For 9 crystals of space group Imm2, the table gives the maximum zone-centre phonon frequencies without LO shift, as calculated with PBEsol in VASP 6.6.1. The mean atomic mass follows directly from the formula and was not calculated.

```json
[
  {"crystal": "LaYAl2O6", "mean atomic mass (u)": 37.78, "max. phonon at Γ, no LO shift (cm⁻¹)": 749.5},
  {"crystal": "Ga2BP3", "mean atomic mass (u)": 40.53, "max. phonon at Γ, no LO shift (cm⁻¹)": 694.9},
  {"crystal": "SnPb2C3", "mean atomic mass (u)": 94.86, "max. phonon at Γ, no LO shift (cm⁻¹)": 601.8},
  {"crystal": "TaNbN2", "mean atomic mass (u)": 75.47, "max. phonon at Γ, no LO shift (cm⁻¹)": 595.2},
  {"crystal": "ZnCd2Hg2S5", "mean atomic mass (u)": 85.17, "max. phonon at Γ, no LO shift (cm⁻¹)": 292.4},
  {"crystal": "Zn3TeSeS", "mean atomic mass (u)": 72.46, "max. phonon at Γ, no LO shift (cm⁻¹)": 279.2},
  {"crystal": "MgCd2Te3", "mean atomic mass (u)": 105.32, "max. phonon at Γ, no LO shift (cm⁻¹)": 248.8},
  {"crystal": "Cd3TeSeS", "mean atomic mass (u)": 95.98, "max. phonon at Γ, no LO shift (cm⁻¹)": 246.9},
  {"crystal": "Hg3TeSeS", "mean atomic mass (u)": 140.07, "max. phonon at Γ, no LO shift (cm⁻¹)": 219.3}
]
```

The highest maximum zone-centre phonon frequency without LO shift belongs to LaYAl2O6, at 749.5 cm⁻¹. The lowest belongs to Hg3TeSeS, at 219.3 cm⁻¹. In most cases, the crystal with the higher maximum zone-centre phonon frequency without LO shift has the lower mean atomic mass. This does not hold for SnPb2C3 and Zn3TeSeS. The maximum zone-centre phonon frequency without LO shift of SnPb2C3, 601.8 cm⁻¹, exceeds the 279.2 cm⁻¹ of Zn3TeSeS, but the mean atomic mass of SnPb2C3 is higher: 94.86 u against 72.46 u.

Some of these crystals exist only on paper, and calculations of this kind do not show which of them can be made.